**Calculated minimum direct gaps of crystals that contain oxygen**

We calculate the minimum direct gaps of 6 crystals that contain oxygen. We use r2SCAN and run the calculations in VASP. The table below shows the results. PBEsol provides the relaxed structures. The calculations here start from them. The column of mean atomic mass needs no calculation. The formula determines it.

```
crystal,structure,minimum direct gap (eV),mean atomic mass (u)
Sr2TiPbO6,I4/m,2.151,53
CaMgC2O6,R-3,6.152,18
MgHfO3,R32,5.362,50
GaPb2SbO6,P4/mmm,1.287,70
AuBiP2O7,C2,3.714,53
La2ScAlO6,R-3,5.047,45
```

The minimum direct gap ranges from 1.287 eV for GaPb2SbO6 to 6.152 eV for CaMgC2O6. The table shows a trend. The mean atomic mass is usually lower in crystals whose minimum direct gap is larger. An exception is MgHfO3 against La2ScAlO6. Its minimum direct gap is larger (5.362 eV against 5.047 eV), yet its mean atomic mass is higher (50 u against 45 u).